The table below lists the formation energy, band gap and density of 8 crystals that contain sulfur. All values were calculated with r2SCAN+D3(BJ) in GPAW.

```
crystal           formation energy (eV/atom)  band gap (eV)  density (g/cm³)
SiGeS4 (I4_1/a)                        −0.62           1.45              3.0
Sc2Te2S (Cm)                           −1.51           0.28              4.7
HfTiVTe2S4 (Cm)                        −1.24           0.00              5.3
TiWSeS3 (P3m1)                         −1.12           0.00              5.9
TaMoSn2S8 (Pmm2)                       −0.58           0.00              5.1
ReWS4 (Cm)                             −0.72           0.00              7.8
TaTeS (P-6m2)                          −0.79           0.00              8.3
Ta3MoSeS7 (P3m1)                       −1.19           0.00              6.7
```

The band gap and the density vary largely in opposite directions: a larger band gap usually coincides with a lower density.